I ran PBEsol calculations in GPAW for 6 crystals of space group P4/mmm that contain sulfur, and the table gives their Fermi velocity and density of states near the Fermi level. The crystal structures used here had been relaxed beforehand with r2SCAN. The mean atomic mass is fixed by the formula of each crystal, so it is not an output of the calculations.

```
crystal,mean atomic mass (u),mean Fermi velocity (×10⁵ m/s),DOS within 0.2 eV of the Fermi level (states/eV per atom)
ZnPbSeS,95.9,7.475,0.19
HgSnTeS,119.7,7.440,0.25
CdSnTeS,97.7,7.076,0.18
HgPbSeS,129.7,6.757,0.24
Hg2TeS,140.2,6.513,0.48
CdPbSeS,107.7,6.453,0.15
```

At the top of the density of states near the Fermi level range is Hg2TeS with 0.48 states/eV per atom, and at the bottom is CdPbSeS with 0.15 states/eV per atom. Crystals with a higher density of states near the Fermi level mostly have a higher mean atomic mass as well. The tendency does not hold for ZnPbSeS and CdPbSeS. With 0.19 states/eV per atom against 0.15 states/eV per atom, ZnPbSeS has the higher density of states near the Fermi level, but its mean atomic mass, 95.9 u, is lower than that of CdPbSeS, 107.7 u. I split the table into the 3 crystals that contain mercury and the others. The mean density of states near the Fermi level is 0.32 states/eV per atom in the first group and 0.17 states/eV per atom in the second. Along ZnPbSeS 0.19 states/eV per atom, CdPbSeS 0.15 states/eV per atom, HgPbSeS 0.24 states/eV per atom, where one element moves down its group, the density of states near the Fermi level follows no steady trend.